### Mean nearest-neighbour distance and minimum direct gap of crystals of four elements

Collected here are 15 crystals of four elements together with their mean nearest-neighbour distance and minimum direct gap, as calculated in VASP 6.6.1 with PBE. Calculations like these cannot confirm that every one of these crystals is obtainable, and a number of them exist only on paper.

```
crystal,structure,mean nearest-neighbour distance (Å),minimum direct gap (eV)
Pb4TeSeS2,R3m,3.0680,0.6
Mg2Cd3Hg3S8,P222,2.5135,0.9
LaCuSO,P4/nmm,2.3935,1.7
NaAgIBr,R3m,2.9661,2.0
Ba2CaTi3O9,P4/mmm,2.1386,2.0
Li2TaNbO6,P4/mmm,2.1290,2.1
YAlInN3,P2_1,2.0137,2.1
Zn2Al3GaO8,Cm,1.9230,2.2
HfTi2Pb3O9,P-3m1,2.1117,2.3
Zn2SiGeN4,P2_1,1.8565,2.5
LaGa2BiO6,I-42m,2.0901,2.6
LaYSc2O6,P4/mmm,2.1824,2.6
YScAl2N4,Pm,1.9659,2.6
ZrTiZn2O6,R3,1.9810,3.3
NaLiB2O4,I-4,1.6623,6.7
```

The minimum direct gap and the mean nearest-neighbour distance largely run against each other: a larger minimum direct gap usually comes with a smaller mean nearest-neighbour distance. One exception is LaYSc2O6, which has a larger minimum direct gap than YAlInN3 (2.6 eV against 2.1 eV) but a larger mean nearest-neighbour distance (2.1824 Å against 2.0137 Å). LaGa2BiO6 and Zn2Al3GaO8 also go against the tendency. With 2.6 eV for LaGa2BiO6 and 2.2 eV for Zn2Al3GaO8, LaGa2BiO6 has the larger minimum direct gap, and yet its mean nearest-neighbour distance of 2.0901 Å is larger than that of Zn2Al3GaO8 at 1.9230 Å. Among these crystals, NaLiB2O4 has the smallest mean nearest-neighbour distance, 1.6623 Å, and Pb4TeSeS2 the largest, 3.0680 Å.